## Films with (0001) faces: work function and maximum atomic spin moment

The following table contains calculated work function and maximum atomic spin moment for 13 films with (0001) faces. The calculations used PBEsol as implemented in Quantum ESPRESSO.

```
crystal          crystal structure                     film  work function (eV)  max. spin moment of an atom (μB)
LiFe6Ge4(0001)                R-3m                   12.7 Å                4.90                             1.996
TaCo3(0001)                      –  10 Å, Co at the surface                5.03                             1.155
CoNi3(0001)               P6_3/mmc                    4.0 Å                5.18                             1.902
Co2Cu5(0001)                     –  14 Å, Co at the surface                5.28                             1.833
CoRh2Si2(0001)                   –  10 Å, Co at the surface                4.56                             0.655
Ti9InSn2(0001)                   –   7 Å, Sn at the surface                4.30                             0.701
CrSn2(0001)                 P6_422                    7.4 Å                4.19                             3.278
Hf2Ti9In(0001)                   –   7 Å, Hf at the surface                4.34                             0.465
Ta5Co9Ag6(0001)                  –  10 Å, Ag at the surface                5.14                             0.550
NiPt2(0001)                      –  13 Å, Pt at the surface                5.54                             0.959
HfTi6In(0001)                    –   9 Å, In at the surface                4.39                             0.329
Al2Ni9Ge(0001)               P-3m1                   18.3 Å                4.95                             0.004
Co2Ru(0001)              CdI2 type                    6.1 Å                5.11                             1.443
```

No clear relation between the work function and the maximum atomic spin moment is apparent in the table. The work function of LiFe6Ge4(0001) (4.90 eV) is close to that of Al2Ni9Ge(0001) (4.95 eV). Their maximum atomic spin moment, however, differs clearly, at 1.996 μB and 0.004 μB. Averaged over the 3 crystals that contain indium, the work function is 4.34 eV. Over the other crystals it is 4.99 eV.